Here we collect the elastic constant C12, mean nearest-neighbour distance and Young's modulus of 7 crystals of space group P6_3mc. The values come from calculations with r2SCAN, run in VASP.

\begin{tabular}{lrrr}
\hline
crystal & C12 (GPa) & mean nearest-neighbour distance (Å) & Young's modulus (GPa) \\
\hline
Ga4SbP3 & 46.6 & 2.4008 & 123 \\
SiSnC2 & 95.2 & 1.9502 & 298 \\
Si2GeC3 & 106.3 & 1.8974 & 437 \\
Ga4SbAs3 & 42.1 & 2.4825 & 106 \\
MgCd2Te3 & 32.9 & 2.8201 & 36 \\
KSnP & 20.7 & 2.8306 & 52 \\
KSnSb & 15.5 & 3.1323 & 37 \\
\hline
\end{tabular}

The mean nearest-neighbour distance is largest for KSnSb, at 3.1323 Å. It is smallest for Si2GeC3, at 1.8974 Å. The elastic constant C12 and the mean nearest-neighbour distance put the crystals in opposite orders. This holds for every crystal in the table.